Lattice parameter b and volume per atom for a set of crystals of space group P2_1/m that contain tin

We consider 8 crystals of space group P2_1/m that contain tin. Their lattice parameter b and volume per atom, given in the table, are results of PET-OMAD-S calculations carried out in UPET 0.3.1. The mean atomic mass in the table is not a result of the calculations. It follows directly from the chemical formula.

| crystal | mean atomic mass (u) | b (Å) | volume per atom (Å³) |
|---|---|---|---|
| GeSn2N4 | 52.3 | 3.3043 | 15.159 |
| MgSnO2 | 43.8 | 3.5337 | 16.050 |
| GeSn2P4 | 62.0 | 3.9199 | 26.314 |
| GeSn2As4 | 87.1 | 4.0307 | 29.061 |
| GeSn | 95.7 | 4.3114 | 28.492 |
| SrSnO2 | 59.6 | 4.3308 | 20.091 |
| Cu2PdSn | 88.1 | 4.4340 | 14.451 |
| Ag2PdSn | 110.2 | 4.7001 | 17.187 |

A general tendency may be observed here: the higher the mean atomic mass, the larger, as a rule, the lattice parameter b. One exception is GeSn2As4. Its mean atomic mass of 87.1 u exceeds the 59.6 u of SrSnO2, while its lattice parameter b, at 4.0307 Å, is smaller than that of SrSnO2, at 4.3308 Å. The lattice parameter b increases steadily along GeSn2N4 3.3043 Å, GeSn2P4 3.9199 Å, GeSn2As4 4.0307 Å, where one element is replaced by the next one down its group.